# Elastic constant C12, transverse speed of sound, longitudinal speed of sound and linear thermal expansion coefficient at 300 K of crystals that contain zirconium

Here we turn to 9 crystals that contain zirconium. Their elastic constant C12, transverse speed of sound, longitudinal speed of sound and linear thermal expansion coefficient at 300 K, as calculated with PBEsol in VASP 6.6.1, are listed in the table that follows.

```
crystal	structure	C12 (GPa)	transverse speed of sound (km/s)	longitudinal speed of sound (km/s)	linear thermal expansion at 300 K (×10⁻⁶/K)
ZrSnSe4	I-4	7	1.15	2.15	17.2
ZrCoBi	half-Heusler	70	2.60	4.69	8.5
ZrCoSb	half-Heusler	78	3.21	5.64	7.5
ZrCoAs	half-Heusler	102	3.38	6.07	7.6
ZrCoP	half-Heusler	115	3.65	6.72	7.1
ZrTi2C3	I4/mmm	147	5.58	9.24	5.9
Zr2CN	P4/mmm	162	5.05	8.37	5.8
ZrZnIr2	Heusler	192	2.40	4.81	7.7
ZrHf3N4	P4/mmm	235	3.71	6.44	6.1
```

The elastic constant C12 is highest for ZrHf3N4, where it reaches 235 GPa, and lowest for ZrSnSe4, where it comes to 7 GPa. We can see a general tendency here: where the elastic constant C12 is higher, the linear thermal expansion coefficient at 300 K is mostly smaller.

Looking closely, ZrZnIr2 and ZrCoP do not fit the pattern. The elastic constant C12 is 192 GPa for ZrZnIr2 and 115 GPa for ZrCoP, while the linear thermal expansion coefficient at 300 K is 7.7 ×10⁻⁶/K for ZrZnIr2 and 7.1 ×10⁻⁶/K for ZrCoP, so the linear thermal expansion coefficient at 300 K of ZrZnIr2 is larger. Along ZrCoP 115 GPa, ZrCoAs 102 GPa, ZrCoSb 78 GPa, ZrCoBi 70 GPa, where only one element changes and it descends its group, the elastic constant C12 decreases at every step.